For 11 crystals that contain oxygen, the volume per atom and density were calculated with MACE-MPA-0 using MACE. The results are collected in the following table. The mean atomic mass is derived from the formula alone and does not come from the calculations.

```
crystal                    volume per atom (Å³)  mean atomic mass (u)  density (g/cm³)
NaLiTi4O6 (P-3m1)                         9.970                    26            4.405
Zr2HfTiSi4O16 (C2)                        9.887                    32            5.439
Ca2FeSbO6 (P2_1/m)                       12.125                    35            4.845
Sc2TaNbO8 (C222)                         13.593                    41            5.006
HfGa4O8 (C2/m)                           12.171                    45            6.144
KLi2AuO2 (Ama2)                          15.599                    47            5.002
CeGaO3 (cubic perovskite)                11.805                    52            7.254
BiSbO4 (Cmmm)                            14.742                    66            7.410
SrPb2TeO6 (Fm-3m)                        16.005                    73            7.528
SrHf2PbO6 (I4mm)                         14.445                    75            8.596
GdBi2IO4 (P4/mmm)                        19.082                    96            8.333
```

In most cases, a crystal with a larger volume per atom also has a higher mean atomic mass. Comparing Sc2TaNbO8 with CeGaO3 gives a counterexample. The volume per atom is larger for Sc2TaNbO8 (13.593 Å³ against 11.805 Å³), while the mean atomic mass is lower (41 u against 52 u).